Calculated elastic constant C11, Fermi velocity and shear modulus of crystals that contain tin

For each of 7 crystals that contain tin, the table gives the elastic constant C11, Fermi velocity and shear modulus, computed with LDA using the VASP 6.6.1 code.

| crystal | structure | C11 (GPa) | mean Fermi velocity (×10⁵ m/s) | shear modulus (GPa) |
|---|---|---|---|---|
| Ni2AgSn | Heusler | 186.7 | 6.63 | 37.0 |
| RhSn2 | fluorite | 177.1 | 8.59 | 35.9 |
| Ni2AuSn | Heusler | 199.9 | 7.06 | 32.7 |
| LiPd2Sn | Heusler | 143.1 | 8.82 | 24.1 |
| PdSn2 | fluorite | 137.9 | 9.72 | 24.1 |
| YSn3 | Cu3Au type | 86.8 | 7.25 | 22.8 |
| Li2AgSn | Heusler | 62.8 | 11.14 | 22.7 |

Where the elastic constant C11 is higher, the Fermi velocity is usually lower. The trend is not without exceptions. The elastic constant C11 of LiPd2Sn is higher than that of YSn3, 143.1 GPa compared with 86.8 GPa, but the Fermi velocity of LiPd2Sn is higher: 8.82 ×10⁵ m/s against 7.25 ×10⁵ m/s.